**Results for crystals that contain silicon: density and volume per atom**

The following 11 crystals that contain silicon were calculated with PBE in the unnamed plane-wave code, and the table gives their density and volume per atom. Unlike the other columns, the mean atomic mass is obtained from the formula and not computed.

```
crystal   structure  density (g/cm³)  mean atomic mass (u)  volume per atom (Å³)
SiSe4        P4/mmm              3.3                 68.79                  34.6
TlSi2           R3m              5.9                 86.85                  24.5
TiTa2Si3     P4/mmm              5.7                 82.34                  23.8
BaSi2C2        Cmmm              3.2                 43.50                  22.6
Si3SnSe4      Pm-3m              5.0                 64.86                  21.3
SiP7          P-3m1              3.1                 30.61                  16.5
Mo3Si4        I-43d              6.4                 57.17                  14.7
TaSi2        P6_422              8.9                 79.04                  14.7
SiO2           Pbam              2.3                 20.03                  14.3
CoSi         P4/nmm              6.6                 43.51                  10.9
SiC             P-4              3.2                 20.05                  10.5
```

Crystals with a higher density tend to have a higher mean atomic mass as well, though not in every case. A counterexample is CoSi against SiSe4: its density is higher (6.6 g/cm³ against 3.3 g/cm³), but its mean atomic mass of 43.51 u is lower than the 68.79 u of SiSe4. The volume per atom of SiSe4 is 34.6 Å³, against 10.9 Å³ for CoSi. This outweighs the heavier atoms of SiSe4, so SiSe4 is the less dense of the two, density being mean atomic mass over volume per atom.